The transverse speed of sound and mean nearest-neighbour distance of 13 crystals that contain gallium have been calculated with PBEsol, using VASP 6.6.1. The results are collected in the following table.

```
crystal	structure	transverse speed of sound (km/s)	mean nearest-neighbour distance (Å)
ScGa2InO6	P3m1	3.2	2.01
GaBi	wurtzite	1.7	2.74
YAl2GaN4	C2/m	4.8	2.05
Mn3GaN	Pm-3m	4.3	2.02
GaB3As4	P-43m	4.1	2.15
ScGaO3	R3c	3.9	1.96
GaIn3P4	P-43m	2.8	2.44
Ga4SbP3	P-43m	3.1	2.41
AlGa2As2P	I-4m2	3.2	2.41
YAlGaN3	P2_1	3.7	1.96
SrTiGaIr	F-43m	1.2	2.84
AlGaIn3P5	Imm2	3.0	2.44
GaInS2	Pmn2_1	2.3	2.38
```

Crystals with a higher transverse speed of sound tend to have a smaller mean nearest-neighbour distance. One exception is given by YAl2GaN4, whose transverse speed of sound (4.8 km/s) is higher than that of YAlGaN3 (3.7 km/s) while its mean nearest-neighbour distance (2.05 Å) is larger than that of YAlGaN3 (1.96 Å). GaB3As4 and ScGa2InO6 also depart from the tendency. Although a higher transverse speed of sound is obtained for GaB3As4 (4.1 km/s, compared with 3.2 km/s for ScGa2InO6), its mean nearest-neighbour distance of 2.15 Å is larger than the 2.01 Å found for ScGa2InO6. Averaged over the 3 crystals that contain nitrogen, the transverse speed of sound is 4.3 km/s, while the remaining crystals average 2.9 km/s. For YAl2GaN4 a transverse speed of sound of 4.8 km/s was obtained, the highest in the set, and for SrTiGaIr one of 1.2 km/s, the lowest.